### A table of band gap on the k-point mesh and net spin moment per atom for crystals of space group Imm2

Using r2SCAN in VASP, we calculated the band gap on the k-point mesh and net spin moment per atom of 13 crystals of space group Imm2, and the results are listed below. The geometries come from an earlier relaxation with PBE+U. Gaps under 0.1 eV are given as zero. For mean atomic mass, the formula is all that is needed, so this column is not a calculated property.

```
crystal      gap on the k-point mesh (eV)  net moment per atom (μB)  mean atomic mass (u)
RbTaFe2O6                            2.14                     0.000                    47
CsVGaO4                              0.51                     0.000                    45
Cs2Co2P2O7                           1.85                     0.000                    43
RbHfNiO4                             1.54                     0.000                    55
Hf2V2Pb4O13                          1.88                     0.000                    71
RbVInO4                              0.20                     0.000                    45
ZnFe4NiO8                            0.83                     0.143                    34
RbCrGaO4                             1.08                     0.285                    39
CsMnAlO4                             0.00                     0.428                    40
FeNiBi2O8                            0.00                     0.495                    55
Rb2Mn2Sb2O7                          0.00                     0.615                    49
NaMn2TlF7                            0.14                     0.818                    43
LiMn3Ni2O8                           0.00                     1.000                    30
```

There is a general tendency for the band gap on the k-point mesh to be smaller in crystals whose net spin moment per atom is larger. Exceptions exist. For RbCrGaO4, the net spin moment per atom is 0.285 μB and the band gap on the k-point mesh 1.08 eV, for RbVInO4 they are 0.000 μB and 0.20 eV, so the net spin moment per atom of RbCrGaO4 is larger while its band gap on the k-point mesh is larger. A mean band gap on the k-point mesh of 0.04 eV applies to the 4 crystals that contain manganese, against 1.11 eV for all other entries.